### Calculated maximum zone-centre phonon frequency without LO shift, density, minimum optical phonon frequency and formation energy of crystals that contain indium

The table lists the maximum zone-centre phonon frequency without LO shift, density, minimum optical phonon frequency and formation energy of 15 crystals that contain indium, calculated with PET-MAD-S 1.6+D3(BJ) in UPET.

```
crystal     structure  max. phonon at Γ, no LO shift (cm⁻¹)  density (g/cm³)  min. optical phonon at Γ (cm⁻¹)  formation energy (eV/atom)
YAl2InN4         Pmm2                                719.77            5.994                             −245                     −1.1011
InBi3Se3S3        R3m                                263.41            6.771                               19                     −0.5315
Ga7InSb8         P3m1                                228.30            5.614                               22                     −0.1920
GaInSeS         P-6m2                                327.27            4.893                               22                     −0.6964
In6BAs7           R3m                                621.85            5.593                               25                     −0.1695
NaIn2AgS4        C2/m                                296.78            5.001                               32                     −0.8743
AlGaIn2Sb4         Cm                                312.80            5.371                               37                     −0.2030
GaIn3TeSe3         Pm                                254.62            5.500                               39                     −0.5928
In5SbAs4        I-4m2                                226.11            5.665                               39                     −0.3240
InS               R3m                                303.52            4.655                               42                     −0.7640
ZnInAsSe          R3m                                237.02            5.464                               49                     −0.5581
InAsS4            I-4                                415.22            3.451                               81                     −0.4026
YInN2             R3m                                571.48            5.705                               82                     −0.9156
VInN2Cl2           Cm                                856.11            3.865                               82                     −0.7782
Sr2InSbN4        C2/m                                574.11            6.812                              106                     −0.4361
```

The density ranges from 3.451 g/cm³ for InAsS4 to 6.812 g/cm³ for Sr2InSbN4. Sorting by density gives no clear order in minimum optical phonon frequency.

A negative frequency in the table stands for an imaginary mode, which indicates that the structure is not stable as given.